## Data on crystals that contain iron: volume per atom, shear modulus and longitudinal speed of sound

Listed here are 10 crystals that contain iron with their volume per atom, shear modulus and longitudinal speed of sound. All values were calculated with PET-OMat-S in UPET 0.3.1.

```
crystal,structure,volume per atom (Å³),shear modulus (GPa),longitudinal speed of sound (km/s)
FeAu3,Cu3Au type,16.841,12.0,3.039
InFePd6,P4/mmm,15.549,50.6,4.447
FeNiCu5Pt,Amm2,12.307,55.8,4.701
MnFeNi4Pt2,I4/mmm,12.519,94.8,4.946
CeFeCoP2,I-4m2,14.931,55.6,5.131
MnFeCoNi,Pmm2,10.711,103.9,5.410
FeCoRuGe,R-3m,12.741,69.1,5.537
FeCo2Cu,P4/mmm,11.295,76.7,5.626
FeNi6,C2/m,10.890,92.6,5.744
Li3FeN2,Ibam,9.058,67.2,7.598
```

The shear modulus ranges from 12.0 GPa for FeAu3 to 103.9 GPa for MnFeCoNi. In general, a larger volume per atom goes with a lower shear modulus in this table, though not in every case. For MnFeNi4Pt2 and Li3FeN2, the tendency is reversed. Although MnFeNi4Pt2 has the larger volume per atom (12.519 Å³ against 9.058 Å³), its shear modulus of 94.8 GPa is higher than that of Li3FeN2, 67.2 GPa. A further exception is found for FeCoRuGe and FeNiCu5Pt: FeCoRuGe has the larger volume per atom (12.741 Å³ against 12.307 Å³), yet its shear modulus is higher, at 69.1 GPa compared with 55.8 GPa for FeNiCu5Pt. The 4 crystals that contain nickel have a mean shear modulus of 86.8 GPa, while the others average 55.2 GPa. With almost equal volume per atom, 12.307 Å³ for FeNiCu5Pt and 12.519 Å³ for MnFeNi4Pt2, the two differ clearly in shear modulus: 55.8 GPa against 94.8 GPa.